**Table of elastic constant C33, elastic constant C44 and volume per atom for a set of crystals that contain selenium**

This table brings together the elastic constant C33, elastic constant C44 and volume per atom of 10 crystals that contain selenium. The numbers come from calculations with PET-MAD-S 1.6 in UPET.

```
crystal,structure,C33 (GPa),C44 (GPa),volume per atom (Å³)
CoPdSeO,R3m,441.70,26.0,13.81
Cd5TeSe2S2,I4mm,69.51,26.0,23.16
Mg2Cd2HgSe5,P3m1,75.94,14.6,28.06
GaAgSe2,I-42d,60.48,22.0,24.87
Mg4TeSe3,P3m1,69.64,13.9,28.10
MgGeSe2,P3m1,85.04,21.5,26.38
Mg3Se2S,P-3m1,135.81,47.3,19.56
TiZnCu2Se4,I-42m,82.77,23.9,21.95
MgCu3Se2S2,P3m1,108.02,14.2,19.92
MgCu2SeS2,I-4m2,88.48,21.7,19.96
```

Sorting the table by volume per atom shows that the elastic constant C33 mostly goes the other way, so a larger volume per atom tends to go with a lower elastic constant C33. An exception to this trend shows up with Mg2Cd2HgSe5 and Cd5TeSe2S2. Although Mg2Cd2HgSe5 has the larger volume per atom of the two (28.06 Å³ against 23.16 Å³), its elastic constant C33 is higher, at 75.94 GPa against 69.51 GPa. Mg4TeSe3 does not follow the tendency either. Its volume per atom of 28.10 Å³ is larger than the 24.87 Å³ of GaAgSe2, while its elastic constant C33 of 69.64 GPa is higher than that of GaAgSe2, which is 60.48 GPa. The elastic constant C33 spans from 60.48 GPa for GaAgSe2 up to 441.70 GPa for CoPdSeO.